**Debye temperature, maximum zone-centre phonon frequency without LO shift, Young's modulus and Poisson's ratio in crystals of space group P3m1, calculated values**

We tabulate the Debye temperature, maximum zone-centre phonon frequency without LO shift, Young's modulus and Poisson's ratio for 11 crystals of space group P3m1. Every entry was calculated. The method is PET-OMAD-S, and the program is UPET.

```json
[
  {"crystal": "CdSiN2", "elastic Debye temperature (K)": 493, "max. phonon at Γ, no LO shift (cm⁻¹)": 1064.2, "Young's modulus (GPa)": 175.8, "Poisson's ratio": 0.31},
  {"crystal": "InBPN", "elastic Debye temperature (K)": 493, "max. phonon at Γ, no LO shift (cm⁻¹)": 897.9, "Young's modulus (GPa)": 167.9, "Poisson's ratio": 0.29},
  {"crystal": "AlGaIn4N6", "elastic Debye temperature (K)": 424, "max. phonon at Γ, no LO shift (cm⁻¹)": 730.4, "Young's modulus (GPa)": 156.7, "Poisson's ratio": 0.32},
  {"crystal": "CaAlSiH", "elastic Debye temperature (K)": 516, "max. phonon at Γ, no LO shift (cm⁻¹)": 1191.5, "Young's modulus (GPa)": 93.4, "Poisson's ratio": 0.22},
  {"crystal": "AlGaInAs3", "elastic Debye temperature (K)": 284, "max. phonon at Γ, no LO shift (cm⁻¹)": 354.8, "Young's modulus (GPa)": 78.2, "Poisson's ratio": 0.28},
  {"crystal": "CaGaSnH", "elastic Debye temperature (K)": 281, "max. phonon at Γ, no LO shift (cm⁻¹)": 1248.5, "Young's modulus (GPa)": 64.6, "Poisson's ratio": 0.26},
  {"crystal": "Al2InSb3", "elastic Debye temperature (K)": 242, "max. phonon at Γ, no LO shift (cm⁻¹)": 317.0, "Young's modulus (GPa)": 63.7, "Poisson's ratio": 0.27},
  {"crystal": "In3SbPN", "elastic Debye temperature (K)": 211, "max. phonon at Γ, no LO shift (cm⁻¹)": 507.0, "Young's modulus (GPa)": 52.6, "Poisson's ratio": 0.36},
  {"crystal": "ZnCdTeSe", "elastic Debye temperature (K)": 194, "max. phonon at Γ, no LO shift (cm⁻¹)": 183.3, "Young's modulus (GPa)": 47.0, "Poisson's ratio": 0.33},
  {"crystal": "MgSnAs2", "elastic Debye temperature (K)": 214, "max. phonon at Γ, no LO shift (cm⁻¹)": 324.5, "Young's modulus (GPa)": 44.2, "Poisson's ratio": 0.33},
  {"crystal": "Hg3SeS2", "elastic Debye temperature (K)": 151, "max. phonon at Γ, no LO shift (cm⁻¹)": 268.8, "Young's modulus (GPa)": 38.3, "Poisson's ratio": 0.38}
]
```

CaAlSiH has the highest Debye temperature in the table, at 516 K. Hg3SeS2 has the lowest, at 151 K. The Young's modulus mostly grows with the Debye temperature. A few crystals may break this pattern. An exception: CaAlSiH has a Debye temperature of 516 K, above the 493 K of CdSiN2. Its Young's modulus, 93.4 GPa, is lower than the 175.8 GPa of CdSiN2. Split the table by whether the crystals contain nitrogen. The 4 that do have a mean Debye temperature of 405 K. The rest have 269 K.

These results do not tell us whether every crystal here can be made. Some of them exist only on paper.